The table below lists the defect formation energy, maximum shift of a host atom and maximum gap near the Fermi level of 16 fluorine interstitials. All values were calculated with PBEsol in VASP 6.6.1.

\begin{tabular}{lrrrrr}
\hline
crystal & crystal structure & defect & defect formation energy (eV) & max. shift of a host atom (Å) & max. gap near the Fermi level (eV) \\
\hline
TiO2 & P4\_2/mnm & F interstitial, cell of 25 atoms & 1.02 & 1.689 & 0.9 \\
LiIO3 & P6\_3 & F interstitial, cell of 31 atoms & 0.47 & 1.490 & 3.1 \\
VF2 & rutile & F interstitial, +0.5\% biaxial strain in the (001) plane, cell of 25 atoms & -3.14 & 1.134 & 0.4 \\
VO2 & Pnma & F interstitial, cell of 25 atoms & -2.59 & 0.953 & 1.3 \\
GeSnO4 & Cmmm & F interstitial, cell of 25 atoms & 1.41 & 0.912 & 1.1 \\
MgO & rock salt & F interstitial, cell of 33 atoms & 2.32 & 0.767 & 3.0 \\
Ge & P4\_32\_12 & F interstitial, cell of 25 atoms & -1.98 & 0.706 & 0.3 \\
Hf2SiGeO8 & I-4 & F interstitial, cell of 25 atoms & 1.82 & 0.611 & 3.7 \\
Si & diamond & F interstitial, cell of 33 atoms & -1.56 & 0.582 & 0.3 \\
HfTiO4 & P2\_1/m & F interstitial, cell of 25 atoms & -0.71 & 0.472 & 3.4 \\
NaAuF4 & I4/mcm & F interstitial, cell of 25 atoms & 0.57 & 0.259 & 1.9 \\
AlGaO3 & R32 & F interstitial, cell of 41 atoms & 2.66 & 0.227 & 3.6 \\
MgZnO2 & P-6m2 & F interstitial, cell of 33 atoms & -0.52 & 0.153 & 1.5 \\
ZnCdHgS3 & P3m1 & F interstitial, cell of 25 atoms & -1.22 & 0.111 & 0.6 \\
Si5Ge & P3m1 & F interstitial, cell of 25 atoms & -1.42 & 0.031 & 0.5 \\
AlF3 & ReO3 type & F interstitial, cell of 33 atoms & 1.62 & 0.031 & 7.1 \\
\hline
\end{tabular}

On the whole, the crystals with the higher defect formation energy are also those with the larger maximum gap near the Fermi level. One exception is the F interstitial in GeSnO4. Its defect formation energy of 1.41 eV exceeds the -0.71 eV of the F interstitial in HfTiO4, but its maximum gap near the Fermi level (1.1 eV) is smaller than that of the F interstitial in HfTiO4 (3.4 eV). The defects are neutral. Their energies refer to atoms exchanged with the pure elements.